This table holds elastic constant C33, maximum zone-centre phonon frequency without LO shift, bulk modulus and elastic constant C11 for 6 crystals of space group P4/nmm. The calculations used rVV10 as implemented in the unnamed plane-wave code.

| crystal | C33 (GPa) | max. phonon at Γ, no LO shift (cm⁻¹) | bulk modulus (GPa) | C11 (GPa) |
|---|---|---|---|---|
| TiNbSe | 62.2 | 246 | 67 | 195.43 |
| CuGeO2 | 28.2 | 597 | 46 | 143.13 |
| CdPbPF | 68.2 | 278 | 56 | 105.60 |
| GeSnO2 | 38.7 | 506 | 43 | 95.80 |
| SnO | 33.2 | 429 | 39 | 89.70 |
| PbO | 24.4 | 386 | 32 | 66.54 |

A higher bulk modulus tends to go with a higher elastic constant C11. The trend fails for CdPbPF and CuGeO2. CdPbPF has the higher bulk modulus of the two, 56 GPa against 46 GPa. Still, its elastic constant C11 is lower, at 105.60 GPa against 143.13 GPa. The bulk modulus is highest for TiNbSe, with 67 GPa, and lowest for PbO, with 32 GPa.